Each of the 10 point defects in crystals that contain oxygen in this table comes with its maximum atomic spin moment and maximum gap near the Fermi level, as calculated with r2SCAN in VASP. For the geometry, an earlier relaxation with PBEsol was used.

```
crystal     crystal structure                                      defect  max. spin moment of an atom (μB)  max. gap near the Fermi level (eV)
LaAlO3                   R-3c                  As-doped, cell of 40 atoms                              0.33                                1.99
HfGeO4                 I4_1/a                Hf vacancy, cell of 23 atoms                              0.26                                4.38
Li3CrO4                Pmn2_1         Li-on-Cr antisite, cell of 32 atoms                              0.64                                0.71
NaHO                   P2_1/m                 H vacancy, cell of 23 atoms                              0.72                                2.46
HfO2                   P2_1/c                                     12.5% Y                              0.14                                4.46
AlInO3               P6_3/mmc                Al vacancy, cell of 29 atoms                              0.55                                2.71
BaTiO3                   Amm2                                    8.33% Cd                              0.09                                2.79
CuCrO2                   C2/m                  Co-doped, cell of 32 atoms                              2.81                                1.46
Ba2SrTi3O9               Amm2  Ti vacancy (site 1 of 3), cell of 29 atoms                              0.41                                2.56
Zn2SiO4                 I-42d                  In-doped, cell of 28 atoms                              0.13                                2.70
```

There is a clear tendency here for a larger maximum gap near the Fermi level to come with a smaller maximum atomic spin moment. The trend does not hold for the Hf vacancy in HfGeO4 and In-doped Zn2SiO4. With 4.38 eV against 2.70 eV, the Hf vacancy in HfGeO4 is the one whose maximum gap near the Fermi level is larger, but its maximum atomic spin moment is larger (0.26 μB against 0.13 μB). HfO2 with 12.5% Y has the largest maximum gap near the Fermi level in the table, at 4.46 eV, and the Li-on-Cr antisite in Li3CrO4 the smallest, at 0.71 eV.